**Crystals of space group R32: band gap and effective electron mass**

Calculated values (PBE, CP2K 2026.2) of the band gap and effective electron mass are listed for 7 crystals of space group R32. The column of mean atomic mass is derived from the formula alone. It remains open from these calculations whether all of these crystals can be made. Some of them are known only on paper.

\begin{tabular}{lrrr}
\hline
crystal & band gap (eV) & electron mass (mₑ) & mean atomic mass (u) \\
\hline
LaAl2FeO6 & 0.83 & 1.63 & 34.5 \\
InFeO3 & 1.06 & 1.60 & 43.7 \\
BaHfAl2O6 & 3.21 & 0.53 & 46.6 \\
BaSc2HfO6 & 2.87 & 0.50 & 50.2 \\
LaSc2SbO6 & 1.07 & 0.48 & 44.7 \\
LaAl2BiO6 & 2.42 & 0.31 & 49.8 \\
LuInO3 & 2.16 & 0.27 & 67.6 \\
\hline
\end{tabular}

Mean atomic mass and effective electron mass mostly run opposite: a higher mean atomic mass usually means a smaller effective electron mass. This does not hold for BaHfAl2O6 and LaSc2SbO6. The mean atomic mass of BaHfAl2O6, 46.6 u, exceeds the 44.7 u of LaSc2SbO6, but the effective electron mass of BaHfAl2O6 is larger: 0.53 mₑ against 0.48 mₑ. LaAl2FeO6 has the largest effective electron mass in the table, 1.63 mₑ, and LuInO3 the smallest, 0.27 mₑ.